The following table holds calculated formation energies for 7 crystals that contain germanium. The calculations used PBE and were run in GPAW. The mean atomic mass requires no calculation of the crystal. It follows from the formula alone.

```
crystal      structure  formation energy (eV/atom)  mean atomic mass (u)
Ge2Pb5C3          P3m1                       1.035                 121.7
GeSnPb8C6        F-43m                       1.301                 120.1
Hf2SiGe           Pmmm                      −0.449                 114.4
Ge3Sb5            P4mm                       0.154                 103.3
Ba2Pd4Ge3P        P4mm                      −0.649                  94.9
MgCo6Si3Ge3      P-6m2                      −0.354                  52.3
Si3GeSn4O16       Imm2                      −1.866                  37.0
```

With 1.301 eV/atom, GeSnPb8C6 has the highest formation energy of all, while the formation energy of Si3GeSn4O16, −1.866 eV/atom, is the lowest in the table. Crystals with a higher formation energy tend to have a higher mean atomic mass as well, though not without exception. The tendency does not hold for GeSnPb8C6 and Ge2Pb5C3. Although GeSnPb8C6 has a higher formation energy (1.301 eV/atom, compared with 1.035 eV/atom), its mean atomic mass is lower: 120.1 u against 121.7 u. Averaged over the 3 crystals that contain silicon, the formation energy is −0.890 eV/atom. Over the remaining crystals it is 0.460 eV/atom.